This table lists the formation energy, lattice parameter a and density of 6 crystals of space group I4/mmm that contain sulfur, calculated with rev-vdW-DF2 in VASP.

| crystal | formation energy (eV/atom) | a (Å) | density (g/cm³) |
|---|---|---|---|
| Sr3Co2S5Cl2 | −1.4971 | 4.28 | 4.02 |
| TlCu2S2 | −0.3461 | 3.75 | 6.91 |
| Mn2TlS2 | −0.4939 | 3.66 | 7.09 |
| TlNi2S2 | −0.4179 | 3.77 | 7.13 |
| TlCo2S2 | −0.4468 | 3.70 | 7.32 |
| HgS | −0.0898 | 3.91 | 9.12 |

These data do not suggest a clear dependence of the density on the lattice parameter a.